Crystals of three elements: calculated band gaps

The table below lists the band gaps of 17 crystals of three elements, which I calculated with optB86b-vdW in VASP. Before these calculations, all structures had been relaxed with r2SCAN+D3(BJ). The mean atomic mass in the table is not a calculated result. It follows directly from the chemical formula.

| crystal | structure | band gap (eV) | mean atomic mass (u) |
|---|---|---|---|
| Sn2SeS3 | P-3m1 | 0.00 | 68.8 |
| NbMo3S8 | Pmm2 | 0.00 | 53.1 |
| InAgO2 | P4/mmm | 0.00 | 63.7 |
| Nb3MoS8 | Imm2 | 0.00 | 52.6 |
| TaSnS4 | P2/m | 0.00 | 71.3 |
| Re2SeS3 | P-3m1 | 0.00 | 91.3 |
| Sb2PI | P3m1 | 0.00 | 100.3 |
| Sb2TeSe2 | R3m | 0.46 | 105.8 |
| W2SeS3 | P-3m1 | 0.57 | 90.5 |
| MoSeS | P-6m2 | 0.58 | 69.0 |
| ZnSiSe3 | R-3 | 0.75 | 66.1 |
| WSeS | P-6m2 | 0.76 | 98.3 |
| Ga2TeSe | Cm | 0.98 | 86.5 |
| H4C8N | P-1 | 1.41 | 8.8 |
| C4S3Cl4 | P-1 | 1.70 | 26.0 |
| BiBrO | P4/nmm | 2.16 | 101.6 |
| BeIBr | Ima2 | 4.48 | 71.9 |

There is no consistent pattern linking mean atomic mass to band gap among these entries. With values of 100.3 u and 101.6 u, Sb2PI and BiBrO are almost equal in mean atomic mass, yet their band gap differs clearly: 0.00 eV against 2.16 eV.